# Computed density of states near the Fermi level, net spin moment per atom and degree of spin polarisation near the Fermi level of crystals of two elements

This table holds calculated density of states near the Fermi level, net spin moment per atom and degree of spin polarisation near the Fermi level for 9 crystals of two elements. The calculations used BLYP and were run in Quantum ESPRESSO 7.5. The geometries come from a prior relaxation carried out with PBEsol.

```
crystal,structure,DOS within 0.2 eV of the Fermi level (states/eV per atom),net moment per atom (μB),degree of spin polarisation (%)
VO2,rutile,0.50,0.333,90
FePd,P4/mmm,0.64,1.617,60
ZnCo,P6/mmm,0.68,0.613,40
Fe2Ni,I4/mmm,0.75,1.838,29
Fe2Pd,I4/mmm,0.80,1.908,62
FeGe,P2_13,0.84,0.516,71
Co3Cu,P-6m2,0.96,1.181,68
AlFe,P2_13,0.97,0.780,38
Ni3Pd,Pmmm,1.61,0.539,80
```

At the top of the net spin moment per atom range is Fe2Pd with 1.908 μB, and at the bottom is VO2 with 0.333 μB. The net spin moment per atom and the degree of spin polarisation near the Fermi level tend to move in opposite directions in this set. Against this trend, Fe2Pd has a degree of spin polarisation near the Fermi level of 62 %, which is higher than the 38 % of AlFe, although its net spin moment per atom of 1.908 μB is larger than the 0.780 μB of AlFe. For the crystals that contain iron, 5 in all, the mean net spin moment per atom comes to 1.332 μB, against 0.666 μB for the remaining ones.